Calculations with PBE in the unnamed code were carried out for 14 point defects in crystals that contain titanium. The resulting density of states near the Fermi level and distance to the site's neighbours are summarized in the table.

```
crystal     crystal structure                                         defect  DOS within 0.4 eV of the Fermi level (states/eV per atom)  mean distance to neighbours (Å)
TiCo3Ir3Mo                 Pm                                       16.7% Ru                                                      0.921                           2.6480
Ti3VSi2Ge2               Pmmm                     Sn-doped, cell of 32 atoms                                                      0.700                           2.8620
Ti6TaVC4                   Cm                     Hf-doped, cell of 24 atoms                                                      0.651                           2.2346
Ti3TaSi3Ge               Pmm2                     Ga-doped, cell of 32 atoms                                                      0.604                           2.8024
TiAl6Pt2               I4/mmm                     Cd-doped, cell of 36 atoms                                                      0.603                           2.7052
TiNiSi2                  Pmmm                     Zn-doped, cell of 32 atoms                                                      0.526                           2.6564
ZrTiInN                 P-6m2                     Cd-doped, cell of 32 atoms                                                      0.486                           3.1049
TiTaO4                 I4_1md                     Co-doped, cell of 36 atoms                                                      0.411                           2.1168
Ti6CN5                   Cmmm                     Mo-doped, cell of 24 atoms                                                      0.396                           2.1768
TiSi2                    Fddd  25% Sn, −3% biaxial strain in the (010) plane                                                      0.393                           2.7449
HfTiSi2Ge2               F222                                       12.5% Sn                                                      0.365                           2.9074
Ti2NbAlC2                P3m1                      W-doped, cell of 48 atoms                                                      0.330                           2.2185
TiNbAl6                  Cmmm                                       16.7% Sn                                                      0.279                           2.8938
Ba3Ti2TaO9              P-3m1                     As-doped, cell of 30 atoms                                                      0.166                           2.3599
```

A clear correlation between distance to the site's neighbours and density of states near the Fermi level is not found in the present data.